## Calculated maximum shift of a host atom and defect formation energy for oxygen interstitials

For 14 oxygen interstitials, the table reports the maximum shift of a host atom and defect formation energy. These are calculated values: SevenNet 0.13.0 was used with SevenNet-l3i5 throughout.

```
crystal,crystal structure,defect,max. shift of a host atom (Å),defect formation energy (eV)
ZrSiC2,R3m,"O interstitial, cell of 65 atoms",0.557,-2.4
HfTiB2,P2_1/m,"O interstitial, cell of 33 atoms",0.361,-3.0
Ba2HfTiO6,Amm2,"O interstitial, cell of 31 atoms",0.769,1.2
Si4Sn3,R3m,"O interstitial, cell of 43 atoms",0.411,-3.1
Hf4TiN5,I4/mmm,"O interstitial, cell of 51 atoms",0.480,-0.8
HfTa4C5,C2/m,"O interstitial, cell of 31 atoms",0.372,2.1
Ti3AlC,Pm-3m,"O interstitial, cell of 41 atoms",0.244,-3.7
TiO2,I4_1/amd,"O interstitial, cell of 31 atoms",0.720,1.7
ScP,rock salt,"O interstitial, cell of 33 atoms",0.459,-2.1
Ti2N,P4_2/mnm,"O interstitial, cell of 25 atoms",0.227,-4.1
NaBr,rock salt,"O interstitial, cell of 33 atoms",0.591,0.9
ZrHf2TiO8,P-42m,"O interstitial, cell of 25 atoms",0.665,2.3
Ga4In2Sb3P3,Pmm2,"O interstitial, cell of 25 atoms",0.456,-1.6
MgCdS2,P3m1,"O interstitial, cell of 37 atoms",0.605,-0.5
```

Of all crystals in the table, the O interstitial in ZrHf2TiO8 has the highest defect formation energy (2.3 eV) and the O interstitial in Ti2N the lowest (-4.1 eV). The defect formation energy and the maximum shift of a host atom tend to go together in this table: a higher defect formation energy usually comes with a larger maximum shift of a host atom. Compare the O interstitial in HfTa4C5 with the O interstitial in ZrSiC2. Although the O interstitial in HfTa4C5 has the higher defect formation energy (2.1 eV, against -2.4 eV for the O interstitial in ZrSiC2), its maximum shift of a host atom of 0.372 Å is smaller than the 0.557 Å of the O interstitial in ZrSiC2. Among the crystals, 3 contain oxygen. Their mean defect formation energy is 1.7 eV, compared with -1.7 eV for the others. Defect energies are given for neutral defects, with atoms exchanged with the pure elements.